We calculated effective electron masses for 8 crystals that contain silicon with PBE+D3 in CP2K, and the results are collected in the table below. Before these calculations, the structures were relaxed with a different method, PBEsol. Mean atomic mass is listed for reference only. It comes from the formula, not from the calculations.

| crystal | structure | electron mass (mₑ) | mean atomic mass (u) |
|---|---|---|---|
| MgZnSi2N4 | P2_1 | 0.355 | 25.24 |
| Mg2SiGeN4 | Pc | 0.303 | 25.67 |
| SiGeO4 | Pmn2_1 | 0.363 | 27.45 |
| Si3Ge3N8 | P-6 | 0.407 | 29.59 |
| Ge2SiN4 | Cc | 0.296 | 32.77 |
| SnSiO4 | Pnc2 | 0.263 | 35.13 |
| Zn4Si2GeSnN8 | P1 | 0.235 | 38.82 |
| Si2As2O | Cmc2_1 | 0.381 | 44.40 |

Knowing the mean atomic mass of a crystal here tells you little about its effective electron mass.